## Calculated mean nearest-neighbour distance and effective hole mass of sheets that contain selenium

This table holds calculated mean nearest-neighbour distance and effective hole mass for 7 sheets that contain selenium. The calculations used rev-vdW-DF2 as implemented in Quantum ESPRESSO.

```
crystal            form  mean nearest-neighbour distance (Å)  hole mass (mₑ)
PtSnSe2S2  single layer                                2.475            0.51
MoSe2          2 layers                                2.536            1.61
GeSe           2 layers                                2.553            1.40
WTeSe      single layer                                2.606            0.46
ZrSeS      single layer                                2.607            0.21
Ge4Te2SeS  single layer                                2.609            0.34
In2TeSe    single layer                                2.753            3.45
```

Of all entries, In2TeSe shows the largest mean nearest-neighbour distance (2.753 Å) and PtSnSe2S2 the smallest mean nearest-neighbour distance (2.475 Å). No trend links the effective hole mass to the mean nearest-neighbour distance among the listed crystals.